Density, bulk modulus and Debye temperature of crystals of four elements, computed values

Listed here are 12 crystals of four elements together with their density, bulk modulus and Debye temperature, which were computed with PET-MAD-S 1.6 using UPET.

```
crystal     structure  density (g/cm³)  bulk modulus (GPa)  elastic Debye temperature (K)
Si2GeSnC2        P3m1             4.87               124.1                         529.14
HfTi2VN4         Pmm2             8.09               262.1                         733.20
MgZn5Se3S3       P3m1             4.37                64.6                         305.68
GaAuAsP           R3m             7.04                76.5                         230.13
WMoSiGe3           Cm             9.98               173.3                         513.99
Ba2Ag2BiSb      P-3m1             6.99                37.6                         200.12
WMoPb2O8          I-4             7.61                72.4                         236.56
TiTaAlRh         P4mm             9.57               161.9                         332.89
Y4P2Se2S        P-42m             3.60                50.1                         175.96
ZrTiPd2Sn2      P-4m2             7.94               118.9                         318.88
Pd2Sb2TeSe       P2_1             7.98                75.5                         226.06
TaNbSbAs           Cm            10.11               144.8                         345.45
```

At one end of the range stands TaNbSbAs, whose density of 10.11 g/cm³ is the highest in the table, and at the other end Y4P2Se2S, with 3.60 g/cm³. In general, a higher bulk modulus goes along with a higher density in this set. Si2GeSnC2 and WMoPb2O8 go against this: Si2GeSnC2 has the higher bulk modulus of the two (124.1 GPa against 72.4 GPa), yet its density is lower (4.87 g/cm³ against 7.61 g/cm³).